The table below gives the substitution energy, distance to the site's neighbours and maximum gap near the Fermi level of 10 point defects in crystals that contain carbon, calculated with r2SCAN in VASP 6.6.1.

```
crystal    crystal structure                      defect  substitution energy (eV)  mean distance to neighbours (Å)  max. gap near the Fermi level (eV)
C                    diamond   B-doped, cell of 32 atoms                       1.1                            1.590                                 4.2
Si5SnC6                   Cm  In-doped, cell of 36 atoms                       3.3                            2.181                                 2.4
GeC              zinc blende   B-doped, cell of 32 atoms                       1.0                            2.009                                 1.7
Si7SnC8                F-43m  In-doped, cell of 32 atoms                       3.6                            2.174                                 1.7
Si5GeSnC5                 R3   P-doped, cell of 24 atoms                       1.3                            1.783                                 1.2
TiSiC2                  P3m1  Bi-doped, cell of 36 atoms                       4.6                            2.227                                 1.1
ZrSiC2                  P3m1  Sc-doped, cell of 32 atoms                       0.9                            2.169                                 1.1
SiC                   P6_3mc  Mn-doped, cell of 32 atoms                       2.8                            1.965                                 0.5
ScAl3C3             P6_3/mmc  Sn-doped, cell of 42 atoms                       2.9                            2.176                                 0.4
Si2PbC3                 P3m1   P-doped, cell of 36 atoms                       1.9                            1.881                                 0.3
```

In most cases, a crystal whose substitution energy is higher also has a larger distance to the site's neighbours. The trend does not hold for P-doped Si5GeSnC5 and Sc-doped ZrSiC2. Although P-doped Si5GeSnC5 has a higher substitution energy (1.3 eV versus 0.9 eV), its distance to the site's neighbours is smaller, at 1.783 Å compared with 2.169 Å.

Each defect is neutral, and its energy is computed for atoms exchanged with the pure elements.